Computed mean nearest-neighbour distance and formation energy for crystals that contain magnesium

We report the calculated mean nearest-neighbour distance and formation energy of 11 crystals that contain magnesium. All values come from MS0 runs in VASP.

| crystal | mean nearest-neighbour distance (Å) | formation energy (eV/atom) |
|---|---|---|
| MgTiO3 (R-3) | 1.92 | -3.21 |
| MgHfO3 (R-3) | 2.02 | -3.38 |
| Mg3Zn2O5 (R-3m) | 2.11 | -2.30 |
| Mg3Cd2O5 (R-3m) | 2.17 | -2.12 |
| MgZn2S3 (R3m) | 2.36 | -1.08 |
| MgSc3O (Pm-3m) | 2.44 | -1.28 |
| Na2MgSnSe3S (Cm) | 2.55 | -0.99 |
| Ca3MgO (Pm-3m) | 2.70 | -1.19 |
| MgCdGe (half-Heusler) | 2.78 | -0.10 |
| Sr3MgO (Pm-3m) | 2.89 | -1.10 |
| Ba3MgO (Pm-3m) | 3.03 | -1.09 |

The formation energy spans from -3.38 eV/atom for MgHfO3 to -0.10 eV/atom for MgCdGe. Crystals with a higher formation energy tend to have a larger mean nearest-neighbour distance as well. MgZn2S3 departs from this trend: its formation energy of -1.08 eV/atom exceeds the -1.19 eV/atom of Ca3MgO, yet its mean nearest-neighbour distance of 2.36 Å is smaller than the 2.70 Å of Ca3MgO. Na2MgSnSe3S and Sr3MgO break the trend as well: the formation energy of Na2MgSnSe3S is higher (-0.99 eV/atom against -1.10 eV/atom), while its mean nearest-neighbour distance is smaller (2.55 Å against 2.89 Å). A mean formation energy of -1.96 eV/atom is found for the 8 crystals that contain oxygen, against -0.72 eV/atom for all others. Going down the group for the varied element, the formation energy increases at every step (Ca3MgO -1.19 eV/atom, Sr3MgO -1.10 eV/atom, Ba3MgO -1.09 eV/atom). Although MgZn2S3 and Ba3MgO share almost the same formation energy (-1.08 eV/atom, -1.09 eV/atom), their mean nearest-neighbour distances differ clearly, at 2.36 Å and 3.03 Å.